**Results for crystals of space group I4/mcm: formation energy and volume per atom**

This entry records the formation energy and volume per atom of 9 crystals of space group I4/mcm. The values came from SevenNet-0 calculations run in SevenNet.

| crystal | formation energy (eV/atom) | volume per atom (Å³) |
|---|---|---|
| ZnSnO3 | -1.2439 | 12.24 |
| Al2Cu | -0.1717 | 14.78 |
| Ta2Be | -0.1883 | 15.07 |
| SrPbO3 | -1.7350 | 15.39 |
| KAgF3 | -1.8324 | 16.89 |
| AgAu2 | 0.1311 | 19.02 |
| CsAgF3 | -1.8457 | 19.03 |
| In2Ni | -0.1551 | 19.54 |
| Cd2Pd | -0.3224 | 20.28 |

No clear relation between the volume per atom and the formation energy was seen in this table. The volume per atom of AgAu2 (19.02 Å³) was close to that of CsAgF3 (19.03 Å³). Their formation energy still differed clearly, at 0.1311 eV/atom against -1.8457 eV/atom.